So far, 10 crystals that contain carbon have been calculated with PET-OMat-S+D3(BJ) in UPET, and their elastic constant C13 and minimum optical phonon frequency are listed in the table. The column of mean atomic masses follows from each formula and needs no calculation.

| crystal | structure | C13 (GPa) | min. optical phonon at Γ (cm⁻¹) | mean atomic mass (u) |
|---|---|---|---|---|
| Si5CN8 | I-4 | 177.7 | 285.9 | 18.89 |
| Si3C3N8 | R3 | 149.9 | 164.5 | 16.60 |
| TiSiC2 | R3m | 96.7 | 145.9 | 24.99 |
| HfSiC2 | R3m | 99.8 | 121.9 | 57.65 |
| Hf2CN4 | P-3m1 | 104.8 | 116.4 | 60.72 |
| Si3PbC4 | P3m1 | 62.6 | 80.6 | 42.44 |
| Si7SnC8 | R3m | 55.2 | 79.5 | 25.71 |
| Si7SnC8 | P3m1 | 63.4 | 72.8 | 25.71 |
| K4PbCS | R3m | 4.9 | 25.2 | 58.24 |
| K4PbSeC | R3m | 4.2 | 19.3 | 64.94 |

Ranked by elastic constant C13, Si5CN8 stands at the top with 177.7 GPa and K4PbSeC at the bottom with 4.2 GPa. As a rule, a higher minimum optical phonon frequency goes along with a higher elastic constant C13 in this table. For TiSiC2 and Hf2CN4, things go the other way: TiSiC2 leads in minimum optical phonon frequency with 145.9 cm⁻¹ against 116.4 cm⁻¹, but its elastic constant C13 is lower, at 96.7 GPa compared with 104.8 GPa. On average, the elastic constant C13 comes to 144.1 GPa for the 3 crystals that contain nitrogen, against 55.3 GPa for the rest.